### Crystals that contain titanium: maximum atomic spin moment and density of states near the Fermi level

The maximum atomic spin moment and density of states near the Fermi level of 12 crystals that contain titanium follow. They were calculated with SIESTA, using AM05. A relaxation with PBEsol preceded these calculations.

| crystal | max. spin moment of an atom (μB) | DOS within 0.2 eV of the Fermi level (states/eV per atom) |
|---|---|---|
| TiAu2 (I4/mmm) | 0.04 | 0.72 |
| TiMnGa2 (Cmmm) | 2.40 | 0.66 |
| Ti3Co2Cu2 (I4/mmm) | 0.38 | 0.87 |
| TiNbCo6 (P-6m2) | 0.00 | 1.26 |
| TiVO4 (Cmmm) | 0.90 | 0.47 |
| TiOF (R-3m) | 0.91 | 0.74 |
| Ti2V2Mn2FeCo (P4mm) | 0.19 | 0.68 |
| TiNbO4 (I-4m2) | 0.37 | 0.60 |
| TiCr2S4 (C2/m) | 2.59 | 0.53 |
| TiNbCo4 (F-43m) | 0.01 | 1.51 |
| TiCoGe (P-62m) | 0.00 | 0.83 |
| Ti3Co3SiGe2 (P-62m) | 0.00 | 0.84 |

Crystals that contain cobalt: 6 entries, mean maximum atomic spin moment 0.10 μB. All others: mean maximum atomic spin moment 1.20 μB. The density of states near the Fermi level and the maximum atomic spin moment tend to move in opposite directions. A higher density of states near the Fermi level usually comes with a smaller maximum atomic spin moment. An exception: Ti3Co2Cu2 has a higher density of states near the Fermi level than TiAu2 (0.87 states/eV per atom against 0.72 states/eV per atom). Its maximum atomic spin moment is larger all the same (0.38 μB against 0.04 μB). TiOF is also an exception. Its density of states near the Fermi level is higher than that of TiNbO4, 0.74 states/eV per atom against 0.60 states/eV per atom. Yet its maximum atomic spin moment is larger: 0.91 μB against 0.37 μB.